### Lattice parameter b and minimum direct gap of crystals of space group Amm2 that contain oxygen

This entry collects lattice parameter b and minimum direct gap of 14 crystals of space group Amm2 that contain oxygen. We calculated everything with LAK, using VASP.

| crystal | b (Å) | minimum direct gap (eV) |
|---|---|---|
| KYTi2O6 | 5.52 | 3.122 |
| SnPbO3 | 5.82 | 3.158 |
| KScZr2O6 | 5.75 | 4.230 |
| Ba2HfTiO6 | 5.88 | 3.470 |
| KYSn2O6 | 5.69 | 3.293 |
| ScNbPb2O6 | 5.91 | 3.244 |
| GeSnO3 | 5.79 | 3.358 |
| KScHf2O6 | 5.69 | 4.176 |
| KScTi2O6 | 5.48 | 3.415 |
| ScTaPb2O6 | 5.86 | 3.567 |
| K2TaNbO6 | 8.00 | 2.680 |
| PbZrO3 | 5.95 | 3.487 |
| HfTiPb2O6 | 5.80 | 3.278 |
| BaTiO3 | 5.78 | 3.092 |

There is no obvious pattern linking minimum direct gap to lattice parameter b among these crystals. In the series KScTi2O6 3.415 eV, KScZr2O6 4.230 eV, KScHf2O6 4.176 eV, one element moves down its group, but the minimum direct gap neither rises nor falls all the way. On average, the minimum direct gap is 3.726 eV for the 5 crystals that contain scandium and 3.215 eV for the others. With lattice parameter b values of 5.69 Å and 5.78 Å, KScHf2O6 and BaTiO3 are almost level, yet their minimum direct gaps differ clearly (4.176 eV against 3.092 eV).